Using VASP at the BEEF-vdW level, we obtain the formation energy, volume per atom and density of 9 crystals that contain vanadium, listed in the table. The formula fixes the mean atomic mass, so this column is not a calculated result.

| crystal | structure | formation energy (eV/atom) | volume per atom (Å³) | density (g/cm³) | mean atomic mass (u) |
|---|---|---|---|---|---|
| VGaO4 | P2/c | −2.074 | 10.094 | 5.06 | 31 |
| V2GaInO8 | P2 | −2.027 | 10.858 | 5.28 | 35 |
| V2Mo2Si7Ge | Cm | −0.380 | 13.396 | 5.82 | 47 |
| V3Cr5 | P4/mmm | −0.074 | 12.172 | 7.04 | 52 |
| TiTaVN3 | P-6 | −1.086 | 10.602 | 8.40 | 54 |
| Ta3VO10 | P1 | −2.697 | 12.046 | 7.42 | 54 |
| VMoSi2Ge2 | Aem2 | −0.227 | 14.138 | 6.82 | 58 |
| VRe | CsCl type | −0.358 | 14.000 | 14.06 | 119 |
| VIr4W3 | Imm2 | −0.231 | 15.111 | 18.84 | 171 |

The table shows a tendency for the formation energy to increase with the volume per atom. A case that does not fit is the comparison of Ta3VO10 (volume per atom 12.046 Å³, formation energy −2.697 eV/atom) with TiTaVN3 (volume per atom 10.602 Å³, formation energy −1.086 eV/atom), where the larger volume per atom is accompanied by a lower formation energy. V3Cr5 and Ta3VO10 have nearly the same volume per atom (12.172 Å³ and 12.046 Å³), but clearly different values of the formation energy (−0.074 eV/atom and −2.697 eV/atom). The mean formation energy is −2.266 eV/atom among the 3 crystals that contain oxygen and −0.393 eV/atom among the others.